For 11 point defects in crystals that contain oxygen, the distance to the site's neighbours, change in volume per atom and gap between filled and empty levels were calculated at the HSE06 level in the unnamed code. The results are tabulated below.

| crystal | crystal structure | defect | mean distance to neighbours (Å) | change in volume (%) | gap between filled and empty levels (eV) |
|---|---|---|---|---|---|
| HfO2 | P4_2/nmc | 6.25% V | 1.8128 | 0.5 | 3.0 |
| SiO2 | rutile | Pb-doped, cell of 48 atoms | 2.0317 | 4.4 | 5.5 |
| Ba3SiO5 | I4/mcm | S-doped, cell of 36 atoms | 2.1092 | 4.5 | 5.0 |
| BiFeO3 | R3c | Ag-doped, cell of 40 atoms | 2.1491 | 1.5 | 1.9 |
| ZrO2 | P2_1/c | Sn-doped, cell of 24 atoms | 2.1580 | 0.1 | 5.1 |
| AuPO4 | C2/c | 6.25% Se | 2.1842 | 8.1 | 2.3 |
| PbO2 | rutile | 3.12% C | 2.2733 | 1.4 | 0.1 |
| Al2O3 | C2/m | As-doped, cell of 60 atoms | 2.3677 | 2.8 | 1.5 |
| Mg3Nb6O11 | P-3m1 | P-doped, cell of 40 atoms | 2.4182 | 3.0 | 0.0 |
| SnO2 | rutile | 12.5% P | 2.4227 | 14.5 | 0.7 |
| LaGaSe2O | Pca2_1 | Zn-doped, cell of 40 atoms | 2.4531 | −0.6 | 0.0 |

In most cases, the crystals with the larger gap between filled and empty levels showed the smaller distance to the site's neighbours. Sn-doped ZrO2 and HfO2 with 6.25% V went against this trend. Sn-doped ZrO2 had the larger gap between filled and empty levels of the two (5.1 eV against 3.0 eV), yet its distance to the site's neighbours was larger: 2.1580 Å against 1.8128 Å.